For 8 crystals that contain bromine, we calculated the formation energy, band gap and effective hole mass with PBEsol, using VASP 6.6.1. The results are collected in the table below.

| crystal | structure | formation energy (eV/atom) | band gap (eV) | hole mass (mₑ) |
|---|---|---|---|---|
| Cu2BrCl | P3m1 | −0.369 | 0.5 | 0.6 |
| Cs2SnPbBrCl5 | P4/mmm | −1.486 | 0.9 | 0.1 |
| ZnSnBr6 | R-3 | −0.783 | 0.8 | 0.5 |
| CsPbBr3 | Amm2 | −1.419 | 1.6 | 0.2 |
| Cs2AgBiIBr5 | I4mm | −1.220 | 1.0 | 0.3 |
| CsPbI2Br | P4/mmm | −1.234 | 1.2 | 0.1 |
| Na3I2Br | P4/mmm | −1.352 | 2.0 | 0.7 |
| Ga4As2BrCl | Pm | −0.269 | 0.7 | 0.6 |

The formation energy ranges from −1.486 eV/atom for Cs2SnPbBrCl5 to −0.269 eV/atom for Ga4As2BrCl. The formation energy and the band gap broadly move in opposite directions: a higher formation energy usually goes with a smaller band gap. Compared with Cs2SnPbBrCl5, CsPbI2Br has a higher formation energy (−1.234 eV/atom versus −1.486 eV/atom) but a band gap that is larger (1.2 eV versus 0.9 eV), contrary to the general tendency. The 4 crystals that contain caesium have a mean formation energy of −1.340 eV/atom, the others one of −0.693 eV/atom.